This table shows the density, volume per atom and Poisson's ratio of 9 crystals of space group P3m1. None of the values is measured: all were calculated in SevenNet with SevenNet-0. It should be kept in mind that these calculations say nothing about whether every crystal here can be made. Some are known only as calculated structures.

```
crystal   density (g/cm³)  volume per atom (Å³)  Poisson's ratio
Mg3CdO4             3.868                  13.4             0.35
AlTlAsP             5.335                  26.2             0.35
ScInN2              5.106                  15.3             0.36
TiNbCrN3            6.578                   9.9             0.36
Al2CuAg             6.083                  15.4             0.38
TiNbMoN3            7.492                  10.3             0.39
Zn2CuO3             5.505                  12.2             0.40
TiNbWN3             9.765                  10.4             0.40
AgRh2Ru            11.428                  15.1             0.41
```

The series TiNbCrN3 0.36, TiNbMoN3 0.39, TiNbWN3 0.40 differs in a single element, taken further down the same group each time. Along it the Poisson's ratio grows at every step. There is a tendency in the table for the density to be higher where the Poisson's ratio is higher. The tendency is not without exceptions. Compare Zn2CuO3 with TiNbCrN3: the Poisson's ratio of Zn2CuO3, 0.40, is higher than the 0.36 of TiNbCrN3, and yet the density of Zn2CuO3, 5.505 g/cm³, is lower than that of TiNbCrN3, 6.578 g/cm³.